## The Young's modulus and lattice parameter a of crystals of the Cu3Au type

Using PET-OMat-S in UPET, the Young's modulus and lattice parameter a were calculated for 16 crystals of the Cu3Au type, and these values make up the table below.

```json
[
  {"crystal": "Cu3Ir", "Young's modulus (GPa)": 141.95, "a (Å)": 3.691},
  {"crystal": "FeAg3", "Young's modulus (GPa)": 44.34, "a (Å)": 4.060},
  {"crystal": "Cu3Ru", "Young's modulus (GPa)": 149.67, "a (Å)": 3.686},
  {"crystal": "Ag3Pt", "Young's modulus (GPa)": 97.97, "a (Å)": 4.084},
  {"crystal": "PdPt3", "Young's modulus (GPa)": 117.77, "a (Å)": 3.957},
  {"crystal": "Pd3Ir", "Young's modulus (GPa)": 192.98, "a (Å)": 3.913},
  {"crystal": "InAg3", "Young's modulus (GPa)": 34.67, "a (Å)": 4.236},
  {"crystal": "HfAg3", "Young's modulus (GPa)": 48.32, "a (Å)": 4.238},
  {"crystal": "Sc3Zn", "Young's modulus (GPa)": 77.80, "a (Å)": 4.410},
  {"crystal": "YNi3", "Young's modulus (GPa)": 142.39, "a (Å)": 3.846},
  {"crystal": "Co3Ni", "Young's modulus (GPa)": 243.49, "a (Å)": 3.511},
  {"crystal": "HfRh3", "Young's modulus (GPa)": 275.98, "a (Å)": 3.938},
  {"crystal": "ScNi3", "Young's modulus (GPa)": 174.00, "a (Å)": 3.701},
  {"crystal": "Mg3Sc", "Young's modulus (GPa)": 42.91, "a (Å)": 4.512},
  {"crystal": "Co3W", "Young's modulus (GPa)": 329.77, "a (Å)": 3.591},
  {"crystal": "FeCu3", "Young's modulus (GPa)": 109.24, "a (Å)": 3.632}
]
```

Of all the crystals in the table, Mg3Sc has the largest lattice parameter a at 4.512 Å, while Co3Ni has the smallest lattice parameter a at 3.511 Å. In most cases, the crystals with a higher Young's modulus are the ones whose lattice parameter a is smaller, so the two properties tend to change in opposite directions. An example that breaks the trend is HfRh3, whose Young's modulus of 275.98 GPa is higher than the 109.24 GPa of FeCu3, but whose lattice parameter a of 3.938 Å is larger than the 3.632 Å of FeCu3. Among the 3 crystals that contain scandium, the lattice parameter a averages 4.208 Å, whereas the other crystals average 3.876 Å.